### Band gap, ionisation energy and electron affinity of single layers that contain selenium from calculation

Calculations with HSE06 in the unnamed code supply the band gap, ionisation energy and electron affinity of the 11 single layers that contain selenium gathered in the following table. The crystal structures had been relaxed with PBEsol before these calculations.

| crystal | band gap (eV) | ionisation energy (eV) | electron affinity (eV) |
|---|---|---|---|
| Ga3Te2Se | 2.33 | 5.546 | 3.221 |
| Bi2Te2Se | 1.37 | 5.771 | 4.400 |
| HfSe2 | 1.16 | 5.966 | 4.809 |
| GaInSe2 | 2.13 | 5.820 | 3.687 |
| SnSe2 | 1.44 | 6.482 | 5.045 |
| Y2Te2Se | 1.41 | 6.269 | 4.859 |
| P2Te2Se | 0.97 | 4.690 | 3.724 |
| ZrSe2 | 1.03 | 6.042 | 5.016 |
| AlInSe2 | 2.32 | 5.787 | 3.466 |
| Ga6Te4SeS | 2.42 | 5.653 | 3.233 |
| AlGaIn2Se4 | 2.31 | 5.814 | 3.507 |

- At the top of the range in electron affinity stands SnSe2 with 5.045 eV, while Ga3Te2Se, with 3.221 eV, sits at the bottom.
- A larger electron affinity is, for the most part, accompanied by a higher ionisation energy.
- One exception is P2Te2Se: its electron affinity is larger than that of AlInSe2 (3.724 eV against 3.466 eV), yet its ionisation energy, 4.690 eV, is lower than that of AlInSe2, 5.787 eV.
- Averaged over the 4 crystals that contain gallium, the electron affinity comes to 3.412 eV, while the others average 4.474 eV.